These 15 crystals of space group R3 that contain platinum are listed with their density, volume per atom and formation energy, which we calculated with PBEsol in VASP. The formula alone gives the mean atomic mass. It does not depend on the calculations.

| crystal | density (g/cm³) | volume per atom (Å³) | formation energy (eV/atom) | mean atomic mass (u) |
|---|---|---|---|---|
| Na7Pt4Sb | 5.81 | 25.57 | 0.044 | 89 |
| Nb3AlPtW3 | 13.57 | 16.09 | -0.167 | 132 |
| PdPt3Te3Se5 | 9.71 | 20.94 | -0.278 | 122 |
| PdPt3Te5Se3 | 9.83 | 22.04 | -0.284 | 131 |
| Ta3Nb3AlPt | 12.78 | 16.95 | -0.305 | 130 |
| Pt3Te3SeS2 | 9.84 | 20.82 | -0.383 | 123 |
| Pt3Se4S2 | 9.33 | 19.08 | -0.409 | 107 |
| Ni3PtSi4 | 8.35 | 12.03 | -0.458 | 60 |
| NiPt3Si4 | 11.28 | 13.91 | -0.461 | 95 |
| Ti2Al9NiPt3 | 6.66 | 16.34 | -0.545 | 66 |
| Co6PdPtSi8 | 8.00 | 11.42 | -0.618 | 55 |
| Al3Pd3PtGe | 9.59 | 14.46 | -0.841 | 83 |
| Al4CuPt3 | 11.08 | 14.18 | -0.866 | 95 |
| Al4CoPt3 | 11.28 | 13.84 | -0.880 | 94 |
| Al4NiPt3 | 11.23 | 13.90 | -0.954 | 94 |

A higher formation energy usually comes with a larger volume per atom here, with some exceptions. Nb3AlPtW3 breaks this: its formation energy is higher than that of Pt3Te3SeS2, -0.167 eV/atom against -0.383 eV/atom, yet its volume per atom is smaller, 16.09 Å³ against 20.82 Å³. Na7Pt4Sb has the largest volume per atom in the table, 25.57 Å³, while Co6PdPtSi8 has the smallest, 11.42 Å³. Split the table: the 3 crystals that contain tellurium average 21.27 Å³ in volume per atom, the remaining ones 15.65 Å³.